Each of the 9 point defects in crystals that contain tantalum in the table was calculated with PBE+D3(BJ) in GPAW 26.7.0, and the table gives the resulting change in volume per atom, distance to the site's neighbours and density of states near the Fermi level.

| crystal | crystal structure | defect | change in volume (%) | mean distance to neighbours (Å) | DOS within 0.4 eV of the Fermi level (states/eV per atom) |
|---|---|---|---|---|---|
| TaFeS4 | P-6m2 | 25% Br | 4.08 | 2.6429 | 0.34 |
| TaWSe2S2 | P3m1 | 12.5% P | 0.04 | 2.4420 | 0.36 |
| TaMoS4 | P-6m2 | 2.78% As | 0.22 | 2.6117 | 0.32 |
| TaWS4 | P-6m2 | 6.25% Cl | 0.34 | 2.5376 | 0.25 |
| TaSe2 | CdI2 type | 11.1% Al, −3% biaxial strain in the (0001) plane | -0.42 | 2.4979 | 0.47 |
| TaMoSe4 | P-6m2 | S-doped, cell of 24 atoms | -0.72 | 2.4189 | 0.36 |
| TaVS4 | P-6m2 | Sb-doped, cell of 24 atoms | 2.65 | 2.5971 | 0.48 |
| HfTaTe2Se2 | Pm | Br-doped, cell of 24 atoms | 1.28 | 2.7823 | 0.42 |
| HfTaW2Se8 | P-6m2 | 12.5% P | -2.82 | 2.6470 | 0.39 |

In density of states near the Fermi level, the table spans from TaWS4 with 6.25% Cl, at 0.25 states/eV per atom, up to Sb-doped TaVS4, at 0.48 states/eV per atom. No clear connection between distance to the site's neighbours and density of states near the Fermi level can be seen among these crystals.